# The formation energy, lattice parameter b and lattice parameter c of crystals of space group Pmn2_1 that contain boron

For 7 crystals of space group Pmn2_1 that contain boron, we collect here the formation energy, lattice parameter b and lattice parameter c as calculated with PET-OMAD-S using UPET.

\begin{tabular}{lrrr}
\hline
crystal & formation energy (eV/atom) & b (Å) & c (Å) \\
\hline
B2PN & -0.43 & 5.119 & 4.69 \\
B2AsN & -0.06 & 5.281 & 4.84 \\
HfNbB2 & -0.83 & 6.297 & 4.76 \\
HfTiB2 & -0.82 & 6.261 & 4.74 \\
ScVB2 & -0.64 & 6.211 & 4.49 \\
ScTaB2 & -0.71 & 6.403 & 4.71 \\
HfVB2 & -0.75 & 6.060 & 4.60 \\
\hline
\end{tabular}

Broadly, crystals with a higher formation energy tend to have a smaller lattice parameter b. ScTaB2 does not fit this tendency: its formation energy is higher than that of HfTiB2 (-0.71 eV/atom against -0.82 eV/atom), yet its lattice parameter b is larger (6.403 Å against 6.261 Å).

The lattice parameter b spans from 5.119 Å for B2PN up to 6.403 Å for ScTaB2. Taken as a group, the 3 crystals that contain hafnium show a mean lattice parameter b of 6.206 Å. For the remaining crystals the mean is 5.753 Å.